Each row of the table is one of 7 crystals of space group P-1 that contain nitrogen, and the columns give the minimum direct gap, lattice parameter b, lattice parameter a and effective electron mass. These numbers were not measured but calculated, with r2SCAN+rVV10 in the unnamed code.

| crystal | minimum direct gap (eV) | b (Å) | a (Å) | electron mass (mₑ) |
|---|---|---|---|---|
| SiH22C16Br6N2F2 | 2.8 | 8.0012 | 7.16 | 2.207 |
| H5C5N3O | 2.6 | 5.6582 | 5.03 | 2.110 |
| SnH22C16Br6N2F2 | 2.5 | 8.0490 | 7.24 | 2.481 |
| H5C5SN3 | 2.1 | 7.1207 | 5.85 | 2.463 |
| TeH5C5N3 | 1.4 | 6.6031 | 6.32 | 1.239 |
| H3C4S2NO | 1.3 | 5.4482 | 4.71 | 0.945 |
| PbH22C16Br6N2F2 | 1.3 | 8.0820 | 7.25 | 2.451 |

The lattice parameter a spans a range from 4.71 Å for H3C4S2NO up to 7.25 Å for PbH22C16Br6N2F2. These are the smallest and largest values in the table. Comparing any two crystals in the table, the one with the larger lattice parameter b will usually have the larger lattice parameter a too. This is a general pattern rather than a rule without exceptions.

We can see an exception when we compare H5C5SN3 with TeH5C5N3. H5C5SN3 has the larger lattice parameter b (7.1207 Å against 6.6031 Å), and yet its lattice parameter a of 5.85 Å is smaller than the 6.32 Å of TeH5C5N3. On average, the lattice parameter a is 7.22 Å for the 3 crystals that contain bromine and 5.48 Å for all the others.